Point defects in crystals that contain boron compared by density of states near the Fermi level and outward shift of the neighbours

The table lists the density of states near the Fermi level and outward shift of the neighbours of 10 point defects in crystals that contain boron, calculated with r2SCAN in the unnamed code.

| crystal | crystal structure | defect | DOS within 0.4 eV of the Fermi level (states/eV per atom) | mean outward shift of neighbours (Å) |
|---|---|---|---|---|
| WB4 | Immm | B vacancy, cell of 39 atoms | 0.2 | 0.081 |
| TiNbB4 | P6/mmm | Nb-on-Ti antisite, cell of 54 atoms | 0.3 | 0.024 |
| ZrNb3B8 | P6/mmm | Zr-on-Nb antisite, cell of 24 atoms | 0.3 | 0.016 |
| TiW2B6 | R-3m | W-on-Ti antisite, cell of 36 atoms | 0.4 | 0.015 |
| LaLuRh6B4 | P6/mmm | Rh vacancy, cell of 35 atoms | 0.4 | 0.006 |
| LaIr3B2 | P6/mmm | La vacancy, cell of 35 atoms | 0.4 | -0.038 |
| WB | I4_1/amd | B vacancy, cell of 31 atoms | 0.3 | -0.038 |
| W2B | I4/mcm | W vacancy, −2% biaxial strain in the (001) plane, cell of 23 atoms | 0.4 | -0.042 |
| Al2RuB6 | R-3m | B-on-Al antisite, cell of 36 atoms | 0.2 | -0.047 |
| MoB4 | Immm | Mo vacancy, cell of 39 atoms | 0.2 | -0.059 |

The largest outward shift of the neighbours belongs to the B vacancy in WB4, at 0.081 Å, and the smallest outward shift of the neighbours to the Mo vacancy in MoB4, at -0.059 Å. Across this table, outward shift of the neighbours and density of states near the Fermi level vary without a clear connection.